Computed lattice parameter a and minimum direct gap for crystals of space group P-6m2

Below are lattice parameter a and minimum direct gap of 6 crystals of space group P-6m2, calculated with PBEsol+D3(BJ)-ATM using the unnamed code.

| crystal | a (Å) | minimum direct gap (eV) |
|---|---|---|
| GaInSe2 | 3.8296 | 0.51 |
| AlGaIn2O6 | 3.2784 | 2.22 |
| AlGaIn2S6 | 3.9190 | 0.51 |
| WMoSe2S2 | 3.1731 | 1.29 |
| GeSiC2 | 3.1499 | 1.48 |
| GaInS2 | 3.6716 | 1.06 |

A larger lattice parameter a usually goes with a smaller minimum direct gap. Compare AlGaIn2O6 and WMoSe2S2: the lattice parameter a of AlGaIn2O6 is larger (3.2784 Å against 3.1731 Å), while its minimum direct gap is larger (2.22 eV against 1.29 eV).

Some of these crystals exist only on paper, and calculations of this kind can't show which of them can be made.